Point defects in crystals that contain nitrogen: gap between filled and empty levels, outward shift of the neighbours, maximum shift of a host atom and defect formation energy

Calculations with PBE in VASP give the gap between filled and empty levels, outward shift of the neighbours, maximum shift of a host atom and defect formation energy of the 8 point defects in crystals that contain nitrogen listed in the table below.

| crystal | crystal structure | defect | gap between filled and empty levels (eV) | mean outward shift of neighbours (Å) | max. shift of a host atom (Å) | defect formation energy (eV) |
|---|---|---|---|---|---|---|
| Si2GeN4 | I-42d | Si vacancy, cell of 27 atoms | 0.0 | 0.11 | 0.2 | 10.21 |
| AlN | wurtzite | N vacancy, cell of 47 atoms | 0.2 | −0.02 | 0.1 | 3.13 |
| Sc4AlN5 | C2/m | N vacancy (next to 2 Al and 4 Sc), cell of 29 atoms | 0.0 | 0.08 | 0.1 | 3.01 |
| GaIn5N6 | P3m1 | N vacancy (site 5 of 6), cell of 35 atoms | 0.0 | −0.04 | 0.2 | 1.52 |
| ZnSiN2 | P3m1 | Zn-on-Si antisite, cell of 36 atoms | 0.0 | 0.25 | 0.2 | 1.49 |
| Al3Ga2InN6 | Cm | Al-on-Ga antisite (site 2 of 2), cell of 36 atoms | 2.1 | −0.06 | 0.1 | −1.89 |
| Al2GaInN4 | Pm | Al-on-In antisite, cell of 32 atoms | 1.7 | −0.20 | 0.2 | −3.52 |
| Sc2AlGaN4 | R3m | Sc-on-Ga antisite, cell of 32 atoms | 0.7 | 0.04 | 0.1 | −3.67 |

As a broad tendency, the crystals with the larger gap between filled and empty levels are those with the smaller outward shift of the neighbours, but the tendency admits exceptions. Compare the Sc-on-Ga antisite in Sc2AlGaN4 with the N vacancy in GaIn5N6. The gap between filled and empty levels is 0.7 eV for the Sc-on-Ga antisite in Sc2AlGaN4 and 0.0 eV for the N vacancy in GaIn5N6, so that of the Sc-on-Ga antisite in Sc2AlGaN4 is larger. Even so, the outward shift of the neighbours of the Sc-on-Ga antisite in Sc2AlGaN4, 0.04 Å, is larger than that of the N vacancy in GaIn5N6, −0.04 Å. The 3 crystals that contain indium have a mean gap between filled and empty levels of 1.3 eV, the others one of 0.2 eV. The energies below are for neutral defects, with the pure elements serving as the source and sink of atoms.